**Formation energy and mean nearest-neighbour distance of crystals that contain phosphorus**

Shown below are 8 crystals that contain phosphorus with their formation energy and mean nearest-neighbour distance. All values were calculated with PBEsol using GPAW 26.7.0.

| crystal | structure | formation energy (eV/atom) | mean nearest-neighbour distance (Å) |
|---|---|---|---|
| Al4In2PN5 | P3m1 | −0.684 | 1.960 |
| CdSnP2 | P3m1 | −0.014 | 2.501 |
| LiAgP2Se6 | C2 | −0.229 | 2.317 |
| Al2In2Sb3P | Pmm2 | −0.147 | 2.573 |
| Na3P2NO6 | Imm2 | −1.450 | 1.686 |
| Ag6AsPO6 | R3 | −0.657 | 1.944 |
| TiP2S6 | Fdd2 | −0.613 | 2.072 |
| Al3BiAsP | Imm2 | −0.234 | 2.485 |

Among these crystals, the mean nearest-neighbour distance is largest for Al2In2Sb3P and smallest for Na3P2NO6, at 2.573 Å and 1.686 Å respectively. Crystals with a larger mean nearest-neighbour distance tend to have a higher formation energy as well. One counterexample is Al4In2PN5, whose mean nearest-neighbour distance of 1.960 Å is larger than that of Ag6AsPO6 (1.944 Å), although its formation energy, −0.684 eV/atom, is lower than the −0.657 eV/atom of Ag6AsPO6.